The net spin moment per atom and volume per atom of 11 crystals that contain chromium were computed in VASP 6.6.1 at the rev-vdW-DF2 level and are listed here.

| crystal | structure | net moment per atom (μB) | volume per atom (Å³) |
|---|---|---|---|
| CrSbO3 | P4mm | 0.000 | 11.673 |
| VCrAs2Cl2 | P-6m2 | 0.071 | 17.892 |
| Cr2SnPbO6 | P4mm | 0.400 | 12.790 |
| CrPSe4 | C2/m | 0.497 | 23.156 |
| CrSiS3 | R-3 | 0.600 | 18.560 |
| CrCl3 | C2/m | 0.750 | 21.958 |
| Cr2SBr2O | Pmm2 | 1.000 | 20.156 |
| CrFeBr6 | R3 | 1.000 | 26.671 |
| Cr2TeI2O | Pmm2 | 1.015 | 25.285 |
| Cr2TeBr2O | Pmm2 | 1.064 | 23.915 |
| Cr2TeCl2O | Pmm2 | 1.091 | 22.341 |

Of all entries, Cr2TeCl2O reaches the largest net spin moment per atom (1.091 μB) and CrSbO3 the smallest (0.000 μB). Where the net spin moment per atom is larger, the volume per atom is usually larger too. Compare Cr2TeCl2O with CrFeBr6: the net spin moment per atom is 1.091 μB against 1.000 μB, while the volume per atom is 22.341 Å³ against 26.671 Å³, so Cr2TeCl2O has the smaller volume per atom despite the larger net spin moment per atom.